Crystals of space group R3m: band gaps

Take 8 crystals of space group R3m. Their band gaps were worked out with SCAN in GPAW, and that is what the table shows. Before any of this, the structures had been relaxed with a different method, PBEsol. Keep in mind that the mean atomic mass is fixed by the formula and isn't calculated.

| crystal | band gap (eV) | mean atomic mass (u) |
|---|---|---|
| Cd2SeS | 1.07 | 84.0 |
| GaInAs2 | 0.00 | 83.6 |
| CdSiN2 | 0.00 | 42.1 |
| GaTlAsP | 0.00 | 95.0 |
| AlBN2 | 3.70 | 16.5 |
| BaSrTi2O6 | 2.52 | 41.7 |
| TiSiC2 | 1.55 | 25.0 |
| NbGe2B | 0.00 | 62.2 |

The mean atomic mass of CdSiN2 is 42.1 u and that of BaSrTi2O6 is 41.7 u, about the same. Their band gaps, though, come out quite different: 0.00 eV and 2.52 eV. On the whole, the higher the mean atomic mass, the smaller the band gap, as a rule rather than without fail. An exception is Cd2SeS: its mean atomic mass is higher than that of CdSiN2 (84.0 u against 42.1 u), yet its band gap is larger (1.07 eV against 0.00 eV).